For 20 films with (100) faces, the density of states near the Fermi level and work function below were calculated with PBE in CP2K. Before these calculations, the crystal structures were relaxed with LDA.

```
crystal          crystal structure                     film  DOS within 0.2 eV of the Fermi level (states/eV per atom)  work function (eV)
TiAg(100)                   P4/nmm                    7.1 Å                                                      0.885                3.63
Ta5VC6(100)                   C2/m                   19.8 Å                                                      0.308                3.69
CoHgPd2O4(100)                C2/m                   11.8 Å                                                      0.518                3.76
TiWO4(100)                   I-4m2                    3.9 Å                                                      0.493                3.96
TaW(100)                      Cmmm                    9.6 Å                                                      1.167                3.96
MgAl2InSi2(100)             Pmn2_1                    7.9 Å                                                      0.417                4.14
Al8Co3(100)                   C2/m                   12.1 Å                                                      0.377                4.16
TaNbN2(100)                   Imm2                    8.7 Å                                                      0.515                4.28
TiTaAl4(100)                  P2/m                   12.1 Å                                                      0.451                4.32
NbMoAs2(100)                  Imm2                    8.3 Å                                                      0.829                4.32
HfAl3(100)                  I4/mmm                    9.8 Å                                                      0.369                4.33
WMoSi4(100)                   C2/m                    7.8 Å                                                      0.479                4.50
CaMoS2Cl(100)                I-4m2                    3.8 Å                                                      0.870                4.54
MoSiGe(100)                 Pmn2_1                    6.7 Å                                                      0.335                4.65
W4SbP3(100)                      –  11 Å, Sb at the surface                                                      0.419                4.65
Co4Ru3(100)                   C2/m                    8.2 Å                                                      1.649                4.72
InPt2As(100)                Pmn2_1                    5.5 Å                                                      0.508                4.72
InAu3(100)                    Pmmn                    9.4 Å                                                      0.396                4.86
Ni3Mo(100)                    Pmmn                    8.3 Å                                                      0.865                4.98
PdSe2(100)                    Pa-3                    6.2 Å                                                      0.241                4.99
```

Across this table, density of states near the Fermi level and work function vary without a clear connection.